We calculated the minimum optical phonon frequency, volume per atom and maximum zone-centre phonon frequency without LO shift of 6 crystals of two elements with MS2, using GPAW 26.7.0, and collect the values below.

| crystal | structure | min. optical phonon at Γ (cm⁻¹) | volume per atom (Å³) | max. phonon at Γ, no LO shift (cm⁻¹) |
|---|---|---|---|---|
| RbCl | P6_3/mmc | 42.24 | 44.779 | 130.48 |
| Li3Hg | Fm-3m | 175.26 | 17.042 | 362.24 |
| Li3Au | Fm-3m | 180.62 | 15.209 | 379.83 |
| SiGe | Pmna | 77.59 | 21.363 | 513.24 |
| RbH | P6_3/mmc | 55.34 | 32.675 | 541.62 |
| SiC | wurtzite | 260.73 | 10.382 | 844.90 |

RbCl reaches the largest volume per atom in the table (44.779 Å³), while SiC has the smallest (10.382 Å³). The ranking by minimum optical phonon frequency is the exact reverse of the ranking by volume per atom.